Calculated band gaps for crystals that contain aluminium

Using CP2K 2026.2 with PBE+D4, the band gaps were calculated for 6 crystals that contain aluminium, and the results are collected in the table below. The crystal structures used here had been relaxed beforehand with a different method, PBEsol. The column with the mean atomic mass follows from the formula alone and is not a calculated result.

| crystal | band gap (eV) | mean atomic mass (u) |
|---|---|---|
| AlGaO3 (Cm) | 3.147 | 29 |
| Al3InN4 (P3m1) | 1.447 | 31 |
| Al4BAs5 (Imm2) | 0.838 | 49 |
| AlInTeC (R3m) | 0.000 | 70 |
| AlIn6As7 (I-4m2) | 0.000 | 89 |
| Al3In3Sb5P (Pm) | 0.000 | 89 |

As a rough trend, the mean atomic mass is lower for crystals whose band gap is larger.